**Crystals of space group Cm that contain selenium: formation energy, band gap and mean nearest-neighbour distance**

The table lists the formation energy, band gap and mean nearest-neighbour distance of 10 crystals of space group Cm that contain selenium, calculated with PBE+D3(BJ) in GPAW.

| crystal | formation energy (eV/atom) | band gap (eV) | mean nearest-neighbour distance (Å) |
|---|---|---|---|
| HfSnTeSe3 | −0.715 | 0.00 | 2.72 |
| NbTeSe | −0.659 | 0.00 | 2.63 |
| Bi3SbTe4Se2 | −0.243 | 0.25 | 2.99 |
| Ga7InSe4S4 | −0.620 | 1.04 | 2.42 |
| Ga5InSe4S2 | −0.595 | 0.90 | 2.43 |
| HfTiSe2S2 | −1.379 | 0.00 | 2.49 |
| NbSnSe2S2 | −0.659 | 0.00 | 2.53 |
| AlGa3Te2Se2 | −0.428 | 0.48 | 2.51 |
| Ta2Se3S | −0.908 | 0.00 | 2.52 |
| Ga6SeS5 | −0.697 | 1.30 | 2.37 |

Averaged over the 4 crystals that contain gallium, the band gap is 0.93 eV. For the remaining crystals it is 0.04 eV. The tendency is clear but not strict: a larger mean nearest-neighbour distance usually means a smaller band gap. Compare Bi3SbTe4Se2 with HfTiSe2S2: mean nearest-neighbour distance 2.99 Å against 2.49 Å, band gap 0.25 eV against 0.00 eV. The mean nearest-neighbour distance of Bi3SbTe4Se2 is larger, yet its band gap is larger.